Listed below are 8 point defects in crystals that contain iron with their outward shift of the neighbours and maximum shift of a host atom, all calculated in UPET with PET-OMat-S.

| crystal | crystal structure | defect | mean outward shift of neighbours (Å) | max. shift of a host atom (Å) |
|---|---|---|---|---|
| Fe2Ni | Immm | Fe-on-Ni antisite, cell of 27 atoms | 0.01 | 0.02 |
| Fe3Ni5Pt4 | Cmmm | Fe-on-Ni antisite (next to 4 Fe, 6 Ni and 2 Pt), cell of 24 atoms | 0.00 | 0.01 |
| ZrHfFe4 | P-6m2 | Hf vacancy, cell of 35 atoms | −0.03 | 0.37 |
| TaFe2 | cubic Laves | Fe-on-Ta antisite, cell of 24 atoms | −0.04 | 0.13 |
| Fe3Ni | Cu3Au type | Fe vacancy, cell of 31 atoms | −0.06 | 0.11 |
| FeBO3 | R-3c | B-on-Fe antisite, cell of 40 atoms | −0.06 | 0.37 |
| LiLa2FeO6 | R-3 | Fe-on-La antisite, cell of 40 atoms | −0.09 | 0.46 |
| FeSb3 | Im-3 | Fe-on-Sb antisite, cell of 32 atoms | −0.09 | 0.29 |

The 3 crystals that contain nickel have a mean outward shift of the neighbours of −0.02 Å. The others average −0.06 Å. A larger maximum shift of a host atom mostly goes with a smaller outward shift of the neighbours. The Hf vacancy in ZrHfFe4 runs against this: its maximum shift of a host atom is larger than that of the Fe vacancy in Fe3Ni (0.37 Å against 0.11 Å), yet its outward shift of the neighbours is larger (−0.03 Å against −0.06 Å).